**Calculated distance to the site's neighbours and change in volume per atom for point defects in crystals that contain silicon**

This table collects calculated values for 10 point defects in crystals that contain silicon. The properties shown are distance to the site's neighbours and change in volume per atom, and every value comes from PBEsol calculations in VASP.

```
crystal,crystal structure,defect,mean distance to neighbours (Å),change in volume (%)
Al2Fe3Si3,P-1,"Bi-doped, cell of 32 atoms",2.673,4.2
Be2Si2As3P,Pm,"Sb-doped, cell of 32 atoms",2.625,2.4
Ti3IrSi4,Pm,6.25% Ge,2.612,0.6
SiGe3,P-4m2,"As-doped, cell of 32 atoms",2.506,1.2
Si9Ge2C,P3m1,"In-doped, cell of 36 atoms",2.495,0.6
CoNi3Si8,Pm-3m,"Al-doped, cell of 24 atoms",2.475,4.5
NiSi2,fluorite,"Mo-doped, cell of 48 atoms",2.437,1.3
CoNiSiGe,Pmm2,25% Cu,2.436,1.3
TaSi5C6,P3m1,4.17% P,2.189,2.3
SiO2,P3_221,11.1% Ga,1.812,3.2
```

The distance to the site's neighbours spans a range from 1.812 Å for SiO2 with 11.1% Ga up to 2.673 Å for Bi-doped Al2Fe3Si3. These are the smallest and largest values in the table. If we compare the change in volume per atom with the distance to the site's neighbours, no clear pattern appears. Knowing one of them here does not tell us much about the other.